### Films with (001) faces: ionisation energy and surface energy

For 9 films with (001) faces, ionisation energy and surface energy were calculated with PBE using the unnamed plane-wave code. The results are given below.

```json
[
  {"crystal": "CO2(001)", "crystal structure": "P4_12_12", "film": "16.9 Å", "ionisation energy (eV)": 9.2, "surface energy (J/m²)": -0.7},
  {"crystal": "SiO2(001)", "crystal structure": "P4_2/mnm", "film": "8.1 Å", "ionisation energy (eV)": 6.8, "surface energy (J/m²)": 2.5},
  {"crystal": "LiBr(001)", "crystal structure": "rock salt", "film": "16.5 Å", "ionisation energy (eV)": 6.6, "surface energy (J/m²)": 0.1},
  {"crystal": "ScAl2InO6(001)", "crystal structure": "P2_1/c", "film": "5.1 Å", "ionisation energy (eV)": 6.5, "surface energy (J/m²)": 0.9},
  {"crystal": "TiO2(001)", "crystal structure": "I4_1/amd", "film": "14.6 Å", "ionisation energy (eV)": 6.2, "surface energy (J/m²)": 1.0},
  {"crystal": "MgSiO3(001)", "crystal structure": "C2/m", "film": "16.7 Å", "ionisation energy (eV)": 6.0, "surface energy (J/m²)": 1.4},
  {"crystal": "PbSeO3(001)", "crystal structure": "P2_1/m", "film": "6.4 Å", "ionisation energy (eV)": 6.0, "surface energy (J/m²)": 0.1},
  {"crystal": "GaMo4S8(001)", "crystal structure": "F-43m", "film": "4.9 Å", "ionisation energy (eV)": 4.8, "surface energy (J/m²)": 0.4},
  {"crystal": "Pb3Se2S(001)", "crystal structure": "Immm", "film": "13.0 Å", "ionisation energy (eV)": 4.7, "surface energy (J/m²)": 0.3}
]
```

SiO2(001) has the highest surface energy, at 2.5 J/m². CO2(001) has the lowest, at -0.7 J/m². Sorting the entries by surface energy does not produce any clear trend in ionisation energy.